## Table of volume per atom and density for crystals of three elements

The data cover 13 crystals of three elements. Their volume per atom and density were computed in UPET at the PET-OMAD-S level.

| crystal | volume per atom (Å³) | density (g/cm³) |
|---|---|---|
| SrCa3Pb12 (Im-3m) | 29.1 | 9.603 |
| HfSnO4 (I4_1md) | 12.3 | 8.121 |
| NaGaSe2 (R-3m) | 21.4 | 4.856 |
| ZrNb7N8 (C2/m) | 10.7 | 8.301 |
| Zn3GaN4 (P-43m) | 11.5 | 5.796 |
| Li2Sn2C3 (R3m) | 13.9 | 4.916 |
| KSbO3 (Fd-3m) | 14.6 | 4.751 |
| NaSrP (P-62m) | 24.7 | 3.168 |
| Al6As5P (Cm) | 22.5 | 3.497 |
| Na3LiCl4 (Pm-3m) | 20.8 | 2.173 |
| Cd4HgS5 (P3m1) | 24.9 | 5.414 |
| ZrTi3O8 (Pm) | 17.5 | 2.868 |
| NaAgCl2 (R-3m) | 21.1 | 3.977 |

The volume per atom and the density show no clear relation in this table. Density equals mean atomic mass over volume per atom. In units of u and Å³, this quotient times 1.6605 is the density in g/cm³. The largest volume per atom in the table belongs to SrCa3Pb12, at 29.1 Å³. The smallest belongs to ZrNb7N8, at 10.7 Å³. The mean volume per atom is 14.8 Å³ for the 3 crystals that contain oxygen. It is 20.1 Å³ for the remaining crystals.